The product of resistivity and mean free path, lattice parameter a and Drude plasma energy in this table came from PBE calculations run in VASP, one for each of the 14 crystals of the Cu3Au type.

```json
[
  {"crystal": "CaPb3", "resistivity × mean free path (×10⁻¹⁶ Ω m²)": 20.671, "a (Å)": 4.9663, "Drude plasma energy (eV)": 4.576},
  {"crystal": "Ti3Al", "resistivity × mean free path (×10⁻¹⁶ Ω m²)": 12.656, "a (Å)": 4.0463, "Drude plasma energy (eV)": 3.178},
  {"crystal": "YTl3", "resistivity × mean free path (×10⁻¹⁶ Ω m²)": 11.912, "a (Å)": 4.7792, "Drude plasma energy (eV)": 6.156},
  {"crystal": "ZrHg3", "resistivity × mean free path (×10⁻¹⁶ Ω m²)": 11.257, "a (Å)": 4.4551, "Drude plasma energy (eV)": 4.640},
  {"crystal": "TiAl3", "resistivity × mean free path (×10⁻¹⁶ Ω m²)": 9.311, "a (Å)": 3.9792, "Drude plasma energy (eV)": 5.894},
  {"crystal": "InAg3", "resistivity × mean free path (×10⁻¹⁶ Ω m²)": 9.305, "a (Å)": 4.2355, "Drude plasma energy (eV)": 8.241},
  {"crystal": "Ti3Ni", "resistivity × mean free path (×10⁻¹⁶ Ω m²)": 8.228, "a (Å)": 3.9351, "Drude plasma energy (eV)": 3.713},
  {"crystal": "MnNi3", "resistivity × mean free path (×10⁻¹⁶ Ω m²)": 7.960, "a (Å)": 3.5673, "Drude plasma energy (eV)": 5.147},
  {"crystal": "CoPd3", "resistivity × mean free path (×10⁻¹⁶ Ω m²)": 6.541, "a (Å)": 3.8633, "Drude plasma energy (eV)": 6.002},
  {"crystal": "Al3Cu", "resistivity × mean free path (×10⁻¹⁶ Ω m²)": 6.109, "a (Å)": 3.9290, "Drude plasma energy (eV)": 10.529},
  {"crystal": "CoRh3", "resistivity × mean free path (×10⁻¹⁶ Ω m²)": 4.765, "a (Å)": 3.7768, "Drude plasma energy (eV)": 7.077},
  {"crystal": "Pd3Ir", "resistivity × mean free path (×10⁻¹⁶ Ω m²)": 4.610, "a (Å)": 3.9144, "Drude plasma energy (eV)": 7.526},
  {"crystal": "Pd3Rh", "resistivity × mean free path (×10⁻¹⁶ Ω m²)": 4.229, "a (Å)": 3.9119, "Drude plasma energy (eV)": 7.228},
  {"crystal": "RhIr3", "resistivity × mean free path (×10⁻¹⁶ Ω m²)": 3.896, "a (Å)": 3.8603, "Drude plasma energy (eV)": 9.572}
]
```

There was a rough trend: a larger product of resistivity and mean free path tended to come with a larger lattice parameter a. MnNi3 and Pd3Ir were among the cases that broke the trend. With 7.960 ×10⁻¹⁶ Ω m², MnNi3 had a product of resistivity and mean free path that was larger than the 4.610 ×10⁻¹⁶ Ω m² of Pd3Ir, and still its lattice parameter a of 3.5673 Å was smaller than the 3.9144 Å of Pd3Ir.